# The mean nearest-neighbour distance and density of crystals that contain germanium from calculation

The table lists the mean nearest-neighbour distance and density of 6 crystals that contain germanium. All values were calculated with revPBE in SIESTA.

```json
[
  {"crystal": "Si2GeN4", "structure": "Pm", "mean nearest-neighbour distance (Å)": 1.78, "density (g/cm³)": 3.8},
  {"crystal": "Zr2GeSnO8", "structure": "I-42m", "mean nearest-neighbour distance (Å)": 1.99, "density (g/cm³)": 6.0},
  {"crystal": "YRe2GeC", "structure": "Cmcm", "mean nearest-neighbour distance (Å)": 2.23, "density (g/cm³)": 10.9},
  {"crystal": "NiPt3Si2Ge2", "structure": "Pm", "mean nearest-neighbour distance (Å)": 2.44, "density (g/cm³)": 11.2},
  {"crystal": "HfTiSi2Ge2", "structure": "P2", "mean nearest-neighbour distance (Å)": 2.64, "density (g/cm³)": 7.2},
  {"crystal": "Na2ZnGe", "structure": "Cmcm", "mean nearest-neighbour distance (Å)": 2.84, "density (g/cm³)": 3.1}
]
```

The mean nearest-neighbour distance ranges from 1.78 Å for Si2GeN4 to 2.84 Å for Na2ZnGe. The densities and the mean nearest-neighbour distances of these crystals appear unrelated.